The following table gives gap between filled and empty levels and maximum atomic spin moment for each of 8 point defects in crystals that contain oxygen, as calculated at the LDA level in GPAW. The geometries were taken from an earlier relaxation with HSE06.

| crystal | crystal structure | defect | gap between filled and empty levels (eV) | max. spin moment of an atom (μB) |
|---|---|---|---|---|
| Li3PO4 | Pmn2_1 | Br-doped, cell of 32 atoms | 0.38 | 0.25 |
| KPH2O4 | Fdd2 | Ge-doped, cell of 32 atoms | 0.16 | 0.27 |
| SiO2 | P3_221 | Na-doped, cell of 27 atoms | 0.80 | 0.28 |
| HfSiO4 | I4_1/amd | Ir-doped, cell of 48 atoms | 0.13 | 0.59 |
| SnO2 | P4_2/mnm | Ir-doped, cell of 24 atoms | 0.00 | 0.60 |
| Si2N2O | Cmc2_1 | W-doped, cell of 60 atoms | 0.52 | 1.24 |
| GeO2 | P3_121 | 16.7% Ni | 0.05 | 1.99 |
| BiFeO3 | R3c | In-doped, cell of 40 atoms | 0.67 | 3.63 |

In this table, the maximum atomic spin moment and the gap between filled and empty levels show no clear relation to each other. Of all entries, Br-doped Li3PO4 shows the smallest maximum atomic spin moment, 0.25 μB, and In-doped BiFeO3 the largest, 3.63 μB.